Calculated band gap on the k-point mesh, volume per atom and maximum atomic spin moment for crystals of space group I4/mcm

In this experiment 11 crystals of space group I4/mcm were calculated with PBE+U in VASP, and their band gap on the k-point mesh, volume per atom and maximum atomic spin moment are set out below. Gaps under 0.1 eV are given as zero. Unlike the other quantities, the mean atomic mass requires no calculation beyond the formula.

| crystal | mean atomic mass (u) | gap on the k-point mesh (eV) | volume per atom (Å³) | max. spin moment of an atom (μB) |
|---|---|---|---|---|
| EuTl4Te3 | 169.03 | 0.48 | 34.46 | 6.75 |
| SrGd2FeS5 | 68.70 | 0.00 | 21.87 | 6.88 |
| Cs4VCuF8 | 57.01 | 0.00 | 20.33 | 2.66 |
| GdNi4Pb2 | 115.20 | 0.00 | 17.48 | 6.94 |
| BaSr2VO5 | 49.28 | 1.36 | 16.22 | 0.95 |
| SrLa2MnO5 | 55.60 | 2.73 | 15.56 | 4.44 |
| EuCu9Si4 | 59.73 | 0.00 | 13.85 | 6.70 |
| FeHgF4 | 55.40 | 0.65 | 13.76 | 3.79 |
| MnHgF4 | 55.25 | 1.15 | 13.70 | 4.69 |
| EuReNO2 | 76.84 | 0.00 | 12.55 | 6.70 |
| FeAuF4 | 54.80 | 0.69 | 12.53 | 4.39 |

The maximum atomic spin moment ranges from 0.95 μB for BaSr2VO5 to 6.94 μB for GdNi4Pb2. Sorting the table by mean atomic mass shows the maximum atomic spin moment increasing for the most part. The tendency fails for Cs4VCuF8 relative to MnHgF4: the mean atomic mass is higher for Cs4VCuF8 (57.01 u, as against 55.25 u), whereas the maximum atomic spin moment is smaller (2.66 μB, as against 4.69 μB). Dividing the table by whether the crystals contain europium gives a mean maximum atomic spin moment of 6.72 μB for the 3 that do and 4.34 μB for those that do not.